For 17 crystals of space group Im-3m that contain silver, the formation energy and lattice parameter a were calculated with PBEsol in VASP. The results follow.

<table>
<tr><th>crystal</th><th>formation energy (eV/atom)</th><th>a (Å)</th></tr>
<tr><td>Mg4Ag3Au</td><td>−0.344</td><td>6.55</td></tr>
<tr><td>LiLa3Ag4</td><td>−0.153</td><td>7.33</td></tr>
<tr><td>Ca3Ag8</td><td>−0.224</td><td>9.79</td></tr>
<tr><td>Mg4AgAu3</td><td>−0.522</td><td>6.52</td></tr>
<tr><td>Mg4TlAg3</td><td>−0.179</td><td>6.71</td></tr>
<tr><td>AgMo7</td><td>0.264</td><td>6.28</td></tr>
<tr><td>Y3ScAg4</td><td>−0.316</td><td>7.07</td></tr>
<tr><td>YSc3Ag4</td><td>−0.292</td><td>6.87</td></tr>
<tr><td>Sc4Ag3Rh</td><td>−0.436</td><td>6.66</td></tr>
<tr><td>Li3GdAg4</td><td>−0.094</td><td>6.67</td></tr>
<tr><td>Ta7Ag</td><td>0.120</td><td>6.53</td></tr>
<tr><td>Li3LaAg4</td><td>−0.040</td><td>6.80</td></tr>
<tr><td>Sc4CuAg3</td><td>−0.271</td><td>6.69</td></tr>
<tr><td>Sc4Cu3Ag</td><td>−0.252</td><td>6.52</td></tr>
<tr><td>MgCd3Ag4</td><td>−0.123</td><td>6.61</td></tr>
<tr><td>Mg4Tl3Ag</td><td>−0.082</td><td>7.05</td></tr>
<tr><td>Mg3CdAg4</td><td>−0.213</td><td>6.58</td></tr>
</table>

The highest formation energy in the table belongs to AgMo7 (0.264 eV/atom), the lowest to Mg4AgAu3 (−0.522 eV/atom). The formation energy and the lattice parameter a show no evident connection here. The 5 crystals that contain scandium have a mean formation energy of −0.313 eV/atom, against −0.133 eV/atom for the others.